# Calculated formation energy, elastic constant C33, Poisson's ratio and elastic constant C11 for crystals that contain sulfur

This table holds calculated values of formation energy, elastic constant C33, Poisson's ratio and elastic constant C11 for 13 crystals that contain sulfur. The calculations used MACE-MPA-0+D3(BJ) and were run in MACE 0.3.16.

| crystal | structure | formation energy (eV/atom) | C33 (GPa) | Poisson's ratio | C11 (GPa) |
|---|---|---|---|---|---|
| SiSeS | P3m1 | -0.5146 | 49.6 | 0.3026 | 159 |
| WS2 | R3m | -0.9568 | 44.0 | 0.2427 | 269 |
| ZnS | wurtzite | -0.8654 | 142.3 | 0.3268 | 123 |
| InS | P6_3/mmc | -0.6177 | 75.7 | 0.2431 | 84 |
| AlGaS3 | R32 | -0.8935 | 167.7 | 0.3366 | 160 |
| Mg2In2Te2S3 | P-3m1 | -0.8485 | 68.3 | 0.2937 | 64 |
| Al4In4Te2Se3S3 | P3m1 | -0.5114 | 46.6 | 0.2738 | 64 |
| HfSeS | P3m1 | -1.5409 | 39.8 | 0.2172 | 132 |
| GaIn3Te2S2 | P3m1 | -0.3900 | 37.8 | 0.3108 | 51 |
| GaTlS2 | P3m1 | -0.4006 | 62.8 | 0.2540 | 67 |
| Hf2Se3S | P3m1 | -1.4586 | 40.5 | 0.2063 | 123 |
| Hf2SO | P-6m2 | -1.8798 | 312.0 | 0.3823 | 279 |
| In4SeS3 | R3m | -0.5776 | 52.4 | 0.2460 | 79 |

The formation energy and the elastic constant C11 tend to move in opposite directions. Where the formation energy is higher, the elastic constant C11 is mostly lower. An exception appears between SiSeS (formation energy -0.5146 eV/atom, elastic constant C11 159 GPa) and Mg2In2Te2S3 (formation energy -0.8485 eV/atom, elastic constant C11 64 GPa). The formation energy is higher for SiSeS, but its elastic constant C11 is higher. The comparison of WS2 with HfSeS gives one more exception. With -0.9568 eV/atom, the formation energy of WS2 is higher than the -1.5409 eV/atom of HfSeS, but the elastic constant C11 of WS2 is higher, 269 GPa against 132 GPa. The formation energy barely separates SiSeS (-0.5146 eV/atom) from Al4In4Te2Se3S3 (-0.5114 eV/atom), while the elastic constant C11 does: 159 GPa against 64 GPa. GaIn3Te2S2 reaches the highest formation energy in the table (-0.3900 eV/atom), while Hf2SO has the lowest (-1.8798 eV/atom). Among the 3 crystals that contain hafnium, the formation energy averages -1.6264 eV/atom. Outside this group the average is -0.6576 eV/atom.

A calculation of this kind does not establish that a crystal can be made. Several of the crystals listed exist only on paper.